### Minimum direct gaps of crystals that contain sulfur

For 9 crystals that contain sulfur I computed the minimum direct gaps using LDA as implemented in GPAW. The values are collected below. Before these calculations I relaxed the structures with rev-vdW-DF2. The column with mean atomic mass is taken from the formula, not from any calculation.

| crystal | mean atomic mass (u) | minimum direct gap (eV) |
|---|---|---|
| ZrSO (P3m1) | 46.4 | 2.020 |
| SiSn2S4 (P2_1/c) | 56.2 | 1.816 |
| GaInS2 (Cm) | 62.2 | 1.613 |
| ZnPbS2 (P3m1) | 84.2 | 1.260 |
| W2Mo2Te6SeS (Pm) | 119.7 | 0.825 |
| HfPtS4 (P2/m) | 83.6 | 0.799 |
| SnPb3S4 (P4mm) | 108.6 | 0.725 |
| Ge5Sn3Se5S3 (Pm) | 75.6 | 0.690 |
| Ge4Te3S (Pm) | 88.2 | 0.384 |

The largest minimum direct gap here belongs to ZrSO, at 2.020 eV. At the other end is Ge4Te3S, with 0.384 eV. I see the minimum direct gap and the mean atomic mass moving in opposite directions in most cases: a crystal with a larger minimum direct gap usually has a lower mean atomic mass. W2Mo2Te6SeS does not fit this: its minimum direct gap is larger than that of Ge5Sn3Se5S3 (0.825 eV against 0.690 eV), yet its mean atomic mass is higher (119.7 u against 75.6 u).